# Change in volume per atom and maximum gap near the Fermi level of point defects in crystals that contain zinc

This table lists 10 point defects in crystals that contain zinc. For each one it gives the change in volume per atom and maximum gap near the Fermi level. All values were calculated with PBEsol in VASP.

```
crystal    crystal structure                      defect  change in volume (%)  max. gap near the Fermi level (eV)
ZnS                   P6_3mc  Mo-doped, cell of 36 atoms                  0.30                               1.534
ZnAl2O4               spinel  In-doped, cell of 28 atoms                  4.09                               3.119
MgZn2CdS4               P3m1                     6.25% P                 -0.08                               1.147
ZnCdSe2                 P3m1  As-doped, cell of 36 atoms                 -0.25                               0.385
ZnGa2S4                  I-4  Sb-doped, cell of 35 atoms                  4.42                               1.274
ZnTe             zinc blende  Cd-doped, cell of 32 atoms                  1.23                               1.180
Zn4CdS5                I-4m2                    12.5% Li                 -0.26                               1.892
MgZnO2                  P3m1                    5.56% Cl                  3.64                               1.269
ZnSiAs2                I-42d                    12.5% Ga                  0.47                               1.057
YZnGaO4                  R3m  Al-doped, cell of 28 atoms                 -0.10                               2.131
```

The change in volume per atom runs from -0.26 % for Zn4CdS5 with 12.5% Li up to 4.42 % for Sb-doped ZnGa2S4. What about the maximum gap near the Fermi level and the change in volume per atom? In this table I don't see a clear link between them. There are 3 crystals here that contain cadmium. On average their change in volume per atom is -0.20 %, against 2.01 % for the remaining ones.